### Films with (001) faces that contain tellurium: electron affinity, minimum direct gap and ionisation energy

Listed here are 7 films with (001) faces that contain tellurium and their electron affinity, minimum direct gap and ionisation energy, each value calculated by GPAW 26.7.0 with HSE06@PBE. All structures had been relaxed with PBE before these calculations.

```
crystal       crystal structure                     film  electron affinity (eV)  minimum direct gap (eV)  ionisation energy (eV)
TeO2(001)            P2_12_12_1                    8.8 Å                     3.8                     4.21                    7.89
KNaTe(001)                 Pnma                    4.7 Å                     1.2                     2.50                    3.69
SrTe2(001)                 Pa-3                   11.9 Å                     3.2                     2.25                    5.41
Mg2TeS(001)                   –   12 Å, S at the surface                     3.3                     1.86                    5.10
Mg2TeSe(001)                  –  12 Å, Se at the surface                     3.5                     1.78                    5.27
MgTe(001)                     –  12 Å, Te at the surface                     4.1                     1.72                    5.43
PbTe(001)             rock salt                    6.6 Å                     3.1                     1.68                    4.82
```

Ionisation energy spans from 3.69 eV for KNaTe(001) to 7.89 eV for TeO2(001). On the whole, ionisation energy follows electron affinity: the larger the electron affinity, the higher the ionisation energy, with exceptions. Compare Mg2TeS(001) and SrTe2(001). Mg2TeS(001) has a larger electron affinity (3.3 eV vs 3.2 eV), but its ionisation energy is lower: 5.10 eV vs 5.41 eV.